For 9 manganese-doped crystals that contain silicon, the change in volume per atom and distance to the site's neighbours were calculated at the MACE-MPA-0 level using MACE 0.3.16. The results are collected in the following table.

```
crystal    crystal structure                      defect  change in volume (%)  mean distance to neighbours (Å)
Fe11Si5                Pm-3m  Mn-doped, cell of 32 atoms                  0.09                             2.44
HfSiO4              I4_1/amd  Mn-doped, cell of 36 atoms                 -0.74                             2.24
RuSi                   P2_13  Mn-doped, cell of 32 atoms                 -0.67                             2.67
WMoSi2Ge2               Amm2  Mn-doped, cell of 36 atoms                 -0.93                             2.62
MoSi2                 I4/mmm  Mn-doped, cell of 27 atoms                 -1.26                             2.58
V3Si                   Pm-3n  Mn-doped, cell of 32 atoms                 -0.58                             2.70
ZrTiCoSi2              I-4m2  Mn-doped, cell of 25 atoms                 -0.56                             3.07
SiGe5                 P6_3mc  Mn-doped, cell of 36 atoms                  0.40                             2.48
CoNiSi4                 Pmmn  Mn-doped, cell of 24 atoms                  0.63                             2.35
```

Within this set, the change in volume per atom does not follow the distance to the site's neighbours in any clear way. Reading down the change in volume per atom column, the largest value is that of Mn-doped CoNiSi4, 0.63 %, and the smallest value is that of Mn-doped MoSi2, -1.26 %.